# Crystals of space group P4/nmm: mean nearest-neighbour distance and formation energy

Calculations with rev-vdW-DF2 in CP2K gave the mean nearest-neighbour distance and formation energy of 11 crystals of space group P4/nmm. The table below shows the results. The mean atomic mass comes from the formula alone, not from the calculations.

```
crystal,mean atomic mass (u),mean nearest-neighbour distance (Å),formation energy (eV/atom)
PdWGe,121,2.629,0.075
CaBiS2F,66,2.542,-1.902
Lu2BiN,143,2.442,-1.341
TiPdGe,76,2.621,-0.417
CsLiCl2,53,2.680,-2.081
CsAgCl2,78,2.797,-1.376
RbCaAs,67,3.143,-0.873
BaGeF4,48,2.267,-3.108
Cd2SeS,84,2.732,-0.583
NaSrInHg,107,3.349,-0.336
TaSiSb,110,2.719,-0.234
```

Of the crystals in the table, PdWGe has the highest formation energy, at 0.075 eV/atom. BaGeF4 has the lowest, at -3.108 eV/atom. The table shows a tendency. The higher the mean atomic mass, the higher the formation energy, in most cases. Lu2BiN goes against this tendency when set beside TiPdGe. Its mean atomic mass is higher (143 u against 76 u). Its formation energy is lower (-1.341 eV/atom against -0.417 eV/atom). CsAgCl2 is another exception. Its mean atomic mass of 78 u is higher than that of RbCaAs (67 u), yet its formation energy of -1.376 eV/atom is lower than the -0.873 eV/atom of RbCaAs.